### Results for crystals that contain copper: Fermi velocity and density of states near the Fermi level

Below are Fermi velocity and density of states near the Fermi level of 10 crystals that contain copper, all computed with PBE+SOC using FLEUR MaX-R8.1. The geometries come from an earlier PBEsol relaxation.

| crystal | mean Fermi velocity (×10⁵ m/s) | DOS within 0.2 eV of the Fermi level (states/eV per atom) |
|---|---|---|
| Ti2CuRu (P4/mmm) | 2.553 | 0.97 |
| CuAu (P4/mmm) | 9.367 | 0.28 |
| CdCu (Fd-3m) | 13.551 | 0.26 |
| Al2NiCu (P4/mmm) | 8.813 | 0.23 |
| Cu3Au (Cu3Au type) | 8.378 | 0.26 |
| CuRu (WC type) | 3.597 | 1.24 |
| AlCu (NiAs type) | 7.673 | 0.26 |
| ZrCu (P4/nmm) | 4.721 | 0.59 |
| AlCuAgPt (Pmmm) | 6.824 | 0.37 |
| CuPt (WC type) | 6.676 | 0.44 |

Of all entries, CdCu has the highest Fermi velocity, at 13.551 ×10⁵ m/s, and Ti2CuRu the lowest, at 2.553 ×10⁵ m/s. Where the Fermi velocity is higher, the density of states near the Fermi level is usually lower. This does not hold for CuAu and Cu3Au. Although CuAu has the higher Fermi velocity (9.367 ×10⁵ m/s against 8.378 ×10⁵ m/s), its density of states near the Fermi level of 0.28 states/eV per atom is higher than the 0.26 states/eV per atom of Cu3Au.